I ran PBEsol calculations in GPAW for 13 crystals of space group P2/c, and the table gives the resulting formation energies. Note that the mean atomic mass column comes from the chemical formula, not from the calculations.

| crystal | formation energy (eV/atom) | mean atomic mass (u) |
|---|---|---|
| AgAuTe4 | -0.071 | 135.87 |
| GaSn2Pb2 | 0.027 | 144.31 |
| Ta3NbC4 | -0.671 | 85.47 |
| MgWO4 | -2.489 | 45.36 |
| Co4PdPt2Ir | 0.047 | 115.57 |
| HfWSi4 | -0.449 | 79.11 |
| HfNiSi4 | -0.326 | 58.25 |
| ZrTiSi4 | -0.641 | 41.91 |
| HfTi3O8 | -3.192 | 37.51 |
| LiAuTe4 | -0.257 | 119.05 |
| ZrNiSi4 | -0.382 | 43.71 |
| ZrGe3O8 | -2.072 | 36.43 |
| BiSb | 0.014 | 165.37 |

The highest formation energy in the table belongs to Co4PdPt2Ir (0.047 eV/atom), and the lowest to HfTi3O8 (-3.192 eV/atom). There is a general tendency for the formation energy to be higher in crystals whose mean atomic mass is higher, with some departures. An exception is Ta3NbC4: its mean atomic mass (85.47 u) is higher than that of ZrNiSi4 (43.71 u), yet its formation energy (-0.671 eV/atom) is lower than that of ZrNiSi4 (-0.382 eV/atom).